The following 6 crystals with the cubic perovskite structure that contain oxygen are listed with their formation energy, density of states near the Fermi level and lattice parameter a, as calculated with PBEsol in the program VASP 6.6.1. Unlike the other columns, the mean atomic mass is not calculated but taken from the formula of each crystal.

```
crystal	formation energy (eV/atom)	DOS within 0.2 eV of the Fermi level (states/eV per atom)	a (Å)	mean atomic mass (u)
BaTaO3	-2.99	0.23	4.0730	73
MgNbO3	-2.28	0.29	3.9565	33
MgVO3	-2.28	0.31	3.7136	25
NiBiO3	-0.97	0.40	3.7675	63
ScTiO3	-2.82	0.53	3.7992	28
RuBiO3	-0.81	0.74	3.9273	72
```

- The largest lattice parameter a in the table belongs to BaTaO3 (4.0730 Å), the smallest to MgVO3 (3.7136 Å).
- The mean atomic mass generally follows the lattice parameter a. A larger lattice parameter a usually comes with a higher mean atomic mass, though not in every case.
- One counterexample is MgNbO3, whose lattice parameter a of 3.9565 Å is larger than that of NiBiO3 (3.7675 Å), although its mean atomic mass, 33 u, is lower than the 63 u of NiBiO3.